Calculated values of work function and density of states near the Fermi level across films with (110) faces

The table that follows reports the work function and density of states near the Fermi level of 12 films with (110) faces, each calculated with r2SCAN in VASP. The crystal structures used here had been relaxed beforehand with a different method, PBE.

| crystal | crystal structure | film | work function (eV) | DOS within 0.2 eV of the Fermi level (states/eV per atom) |
|---|---|---|---|---|
| NiPtRu2(110) | P4mm | 3.8 Å | 5.172 | 1.4 |
| TaNb3(110) | Fm-3m | 11.7 Å | 4.663 | 1.4 |
| Mo(110) | bcc | 8.9 Å | 4.656 | 0.9 |
| TiAlRu2(110) | – | 9 Å, Al at the surface | 4.625 | 0.5 |
| NbAlRu2(110) | Heusler | 8.7 Å | 4.488 | 0.5 |
| InAu(110) | P4/mmm | 10.7 Å | 4.428 | 0.3 |
| Al6Co(110) | Immm | 11.3 Å | 4.278 | 0.4 |
| ScRu(110) | CsCl type | 13.6 Å | 4.149 | 0.8 |
| TiTaNiRu(110) | – | 9 Å, Ni at the surface | 4.140 | 1.0 |
| LiInAg2(110) | Heusler | 4.7 Å | 3.741 | 0.6 |
| LaPtGe(110) | I4_1md | 6.1 Å | 3.562 | 0.6 |
| LaHg(110) | CsCl type | 13.8 Å | 3.178 | 1.2 |

Of all the entries, NiPtRu2(110) reaches the largest work function, 5.172 eV, whereas LaHg(110) shows the smallest, 3.178 eV. Within this table, the work function and the density of states near the Fermi level show no clear relation to each other. The work function of TaNb3(110) (4.663 eV) is close to that of Mo(110) (4.656 eV), whereas their density of states near the Fermi level is clearly different (1.4 states/eV per atom and 0.9 states/eV per atom).